The table below lists the elastic constant C11, elastic constant C12, transverse speed of sound and volume per atom of 18 crystals that contain germanium, all calculated with CHGNet 0.3.0 in the chgnet package.

```
crystal                     C11 (GPa)  C12 (GPa)  transverse speed of sound (km/s)  volume per atom (Å³)
CsGeBr3 (cubic perovskite)       27.9       17.1                               1.2                 35.12
CsGeCl3 (cubic perovskite)       58.5       16.5                               1.8                 30.70
GeTe (rock salt)                 54.0       40.4                               0.9                 27.16
GeSe (rock salt)                118.7        6.0                               1.6                 22.74
Mg2Ge (antifluorite)             87.4       52.0                               2.3                 22.09
Si2Ge (P3m1)                     85.5       51.5                               1.8                 21.46
ZnGeP2 (I-42d)                   74.2       59.0                               1.5                 20.52
CsRbGeF6 (F-43m)                 22.6        9.8                               1.1                 20.19
SiGe (rock salt)                151.3       71.8                               2.2                 17.50
Ti3GeS4O (P-6m2)                107.7       90.4                               2.4                 17.46
CoGe (CsCl type)                250.8      230.2                               1.7                 12.22
GeC (zinc blende)               220.4      195.0                               2.1                 12.21
Fe3Ge (Cu3Au type)              110.1      103.0                               1.6                 11.67
Ca2TiGeO6 (P4/mmm)              324.1      123.8                               4.7                 11.34
Ca2VGeO6 (P4/mmm)               258.7      158.9                               3.9                 11.16
GeC (rock salt)                 358.4      249.4                               3.7                 10.30
GeO2 (P4_2/mnm)                 228.4      158.9                               4.1                  9.74
GeO2 (rutile)                   228.5      159.0                               4.1                  9.74
```

The elastic constant C11 and the elastic constant C12 tend to rise together: most crystals with a higher elastic constant C11 also have a higher elastic constant C12. A case that does not fit is that of GeSe and ZnGeP2. The elastic constant C11 is 118.7 GPa for GeSe and 74.2 GPa for ZnGeP2, and the elastic constant C12 is 6.0 GPa and 59.0 GPa, so the crystal with the higher elastic constant C11 here has the lower elastic constant C12. The highest elastic constant C11 in the table belongs to GeC (rock salt) (358.4 GPa), while CsRbGeF6 has the lowest (22.6 GPa). The mean elastic constant C11 is 36.3 GPa among the 3 crystals that contain caesium and 177.2 GPa among those that do not.